### Distance to the site's neighbours and change in volume per atom for tin-doped crystals

Here are distance to the site's neighbours and change in volume per atom for 7 tin-doped crystals. The calculations used PBEsol and were carried out in the unnamed code.

| crystal | crystal structure | defect | mean distance to neighbours (Å) | change in volume (%) |
|---|---|---|---|---|
| Sr3SiO | Pnma | Sn-doped, cell of 40 atoms | 3.4321 | 0.772 |
| Al4Ga4As3P5 | Cm | Sn-doped, cell of 32 atoms | 2.5777 | 2.266 |
| Bi | R-3m | Sn-doped, cell of 32 atoms | 3.2012 | -1.011 |
| AlGaIn2Sb3As | Cm | Sn-doped, cell of 32 atoms | 2.7848 | 0.835 |
| GaTe | rock salt | Sn-doped, cell of 54 atoms | 3.0146 | 0.967 |
| NiPtAs4 | P2_1/c | Sn-doped, cell of 24 atoms | 2.5639 | 1.630 |
| Al3Ni2 | P-3m1 | Sn-doped, cell of 30 atoms | 2.7384 | 1.504 |

Where the distance to the site's neighbours is larger, the change in volume per atom is usually smaller. Sn-doped Sr3SiO and Sn-doped Bi are one exception to this. The distance to the site's neighbours of Sn-doped Sr3SiO is larger (3.4321 Å against 3.2012 Å). Its change in volume per atom is larger (0.772 % against -1.011 %).